For 8 crystals that contain scandium, the mean nearest-neighbour distance, band gap, formation energy and maximum zone-centre phonon frequency without LO shift were computed with PBE. The program used was the unnamed code. The table summarises the results.

```
crystal      structure  mean nearest-neighbour distance (Å)  band gap (eV)  formation energy (eV/atom)  max. phonon at Γ, no LO shift (cm⁻¹)
Sc2Pd3Ru3C2      P-4m2                                2.227          0.000                      −0.272                                 603.8
ScNbB2          Pmn2_1                                2.146          0.000                      −0.621                                 684.6
YScAlN3           P3m1                                2.229          0.376                      −1.432                                 647.3
Sc2SnPbO6       P4/mmm                                2.194          0.000                      −1.894                                 677.9
Sc2Si3N4O3     P-42_1m                                1.761          2.369                      −1.904                                1058.6
ScAlO3          P4/mbm                                1.929          2.215                      −3.009                                 850.6
LuScO3            R-3c                                2.021          3.080                      −3.287                                 593.2
YScO3           I4/mcm                                2.111          3.012                      −3.337                                 791.7
```

The crystals Sc2SnPbO6 and Sc2Si3N4O3 agree closely in formation energy (−1.894 eV/atom against −1.904 eV/atom) but differ markedly in band gap (0.000 eV against 2.369 eV). When we compare formation energy and band gap, we find that they tend to move in opposite directions: a higher formation energy mostly goes with a smaller band gap. The trend does not hold for YScAlN3 and Sc2SnPbO6. Although the formation energy of YScAlN3 is higher (−1.432 eV/atom compared with −1.894 eV/atom), its band gap of 0.376 eV is larger than the 0.000 eV of Sc2SnPbO6. Averaged over the 5 crystals that contain oxygen, the band gap comes to 2.135 eV, compared with 0.125 eV for the others.